Calculations with PBEsol, performed in VASP 6.6.1, provide the electron affinity, surface energy and band gap of the 12 films with (001) faces shown below.

| crystal | crystal structure | film | electron affinity (eV) | surface energy (J/m²) | band gap (eV) |
|---|---|---|---|---|---|
| BiAsO4(001) | I4_1/a | 5.8 Å | 4.585 | 0.543 | 2.67 |
| YbH2(001) | Pnma | 9.8 Å | 1.824 | 0.962 | 2.52 |
| Cs2O(001) | Pnnm | 4.2 Å | 1.262 | 0.128 | 0.22 |
| ZrO2(001) | rutile | 6.5 Å | 2.547 | 1.516 | 3.95 |
| SrO(001) | rock salt | 7.7 Å | 1.179 | 0.584 | 2.47 |
| CdCl2(001) | Pnnm | 5.8 Å | 4.757 | 0.360 | 2.53 |
| PdSeS(001) | P2_1/c | 5.8 Å | 4.668 | 0.414 | 0.59 |
| ZnSnO3(001) | C2/m | 22.6 Å | 6.106 | 0.923 | 1.68 |
| ScInO3(001) | C2/m | 13.1 Å | 3.703 | 0.796 | 2.79 |
| AlGaInN3(001) | P2_1 | 9.8 Å | 4.538 | 2.022 | 1.61 |
| BaCeO3(001) | Pnma | 9.3 Å | 3.127 | 0.854 | 1.97 |
| MoPbO4(001) | I4_1/a | 6.0 Å | 4.088 | 0.241 | 2.99 |

For the crystals listed, the surface energy varies without any clear dependence on the electron affinity. Among these crystals, ZnSnO3(001) shows the largest electron affinity (6.106 eV), while SrO(001) shows the smallest (1.179 eV).